Lattice parameter a and minimum direct gap of crystals of space group I-4 that contain sulfur

For 10 crystals of space group I-4 that contain sulfur, I computed the lattice parameter a and minimum direct gap with VASP at the LDA level, and the results are collected in the following table. The column of mean atomic masses is derived from the formulas alone.

| crystal | mean atomic mass (u) | a (Å) | minimum direct gap (eV) |
|---|---|---|---|
| BiPS4 | 61.4 | 6.3108 | 1.20 |
| Sc2CdS4 | 47.2 | 5.5440 | 2.61 |
| InPS4 | 45.7 | 5.5159 | 2.34 |
| Al2CdS4 | 42.1 | 5.4481 | 2.89 |
| Cu2ZnSnS4 | 54.9 | 5.3270 | 0.17 |
| TiSnS4 | 49.1 | 5.2677 | 1.11 |
| ZnAlBiS4 | 61.4 | 5.2515 | 1.80 |
| ZnCu2GeS4 | 49.2 | 5.2220 | 0.70 |
| ZnAlInS4 | 47.9 | 5.2142 | 2.17 |
| ZnAlGaS4 | 41.5 | 5.1947 | 2.86 |

Of the crystals in the table, BiPS4 has the largest lattice parameter a (6.3108 Å) and ZnAlGaS4 the smallest (5.1947 Å). In this table, the mean atomic mass and the lattice parameter a show no clear relation to each other.